Below are 10 films with (001) faces. For each, the table gives mean nearest-neighbour distance, surface energy, work function and density of states near the Fermi level as calculated with r2SCAN in VASP.

| crystal | crystal structure | film | mean nearest-neighbour distance (Å) | surface energy (J/m²) | work function (eV) | DOS within 0.2 eV of the Fermi level (states/eV per atom) |
|---|---|---|---|---|---|---|
| MoO2(001) | Fd-3m | 4.1 Å | 1.9482 | 0.362 | 5.041 | 0.294 |
| TaC(001) | rock salt | 11.1 Å | 2.1830 | 1.677 | 3.574 | 0.310 |
| BeAu(001) | P2_13 | 11.6 Å | 2.3985 | 1.145 | 4.752 | 0.201 |
| TiCu(001) | P4/nmm | 11.7 Å | 2.5713 | 2.705 | 4.249 | 1.045 |
| BaPtGe(001) | P2_13 | 6.7 Å | 2.6141 | 0.920 | 2.899 | 0.524 |
| VO2(001) | P4_2/mnm | 5.6 Å | 1.7770 | 1.271 | 4.986 | 0.365 |
| ZrSi(001) | Pnma | 5.3 Å | 2.5636 | 2.374 | 3.961 | 0.928 |
| Ni3Sn2Bi2(001) | C2/m | 15.7 Å | 2.6126 | 0.664 | 4.159 | 0.469 |
| ZrTiSi4(001) | P2/c | 6.4 Å | 2.4551 | 1.924 | 4.199 | 0.445 |
| NiSi(001) | P2_13 | 11.2 Å | 2.3090 | 0.892 | 4.780 | 0.316 |

MoO2(001) has the largest work function in the table, 5.041 eV. BaPtGe(001) has the smallest work function, 2.899 eV. A larger mean nearest-neighbour distance mostly goes with a smaller work function in this table. TiCu(001) goes against this: its mean nearest-neighbour distance is larger than that of TaC(001) (2.5713 Å against 2.1830 Å), yet its work function is larger (4.249 eV against 3.574 eV). Compare BaPtGe(001) with Ni3Sn2Bi2(001). Mean nearest-neighbour distance: 2.6141 Å and 2.6126 Å, nearly the same. Work function: 2.899 eV and 4.159 eV, clearly different.